Calculations with MACE-MPA-0 in MACE 0.3.16 gave the Poisson's ratio and mean nearest-neighbour distance of 7 crystals of space group Pm, which are collected in this table. The column of mean atomic mass was derived from the formulas alone.

```
crystal,Poisson's ratio,mean nearest-neighbour distance (Å),mean atomic mass (u)
Sn2BiSb3Te8,0.38,3.0454,130.9
Mg3ZnCd2O6,0.35,2.0276,38.3
HfW3Si3Ge,0.35,2.5268,110.9
CoPt5Si2Ge,0.39,2.4000,129.2
Mn3Cu2AuSn2,0.32,2.6950,90.8
AlIn5SbAs5,0.32,2.6249,91.5
Ni2PdPtSi3Ge,0.31,2.3458,72.0
```

The calculated Poisson's ratio was highest for CoPt5Si2Ge (0.39) and lowest for Ni2PdPtSi3Ge (0.31). Crystals with a higher Poisson's ratio mostly had a higher mean atomic mass as well. The tendency did not hold for Mg3ZnCd2O6 and Mn3Cu2AuSn2. Mg3ZnCd2O6 had a Poisson's ratio of 0.35 and a mean atomic mass of 38.3 u, while Mn3Cu2AuSn2 had 0.32 and 90.8 u, so the higher Poisson's ratio came with the lower mean atomic mass.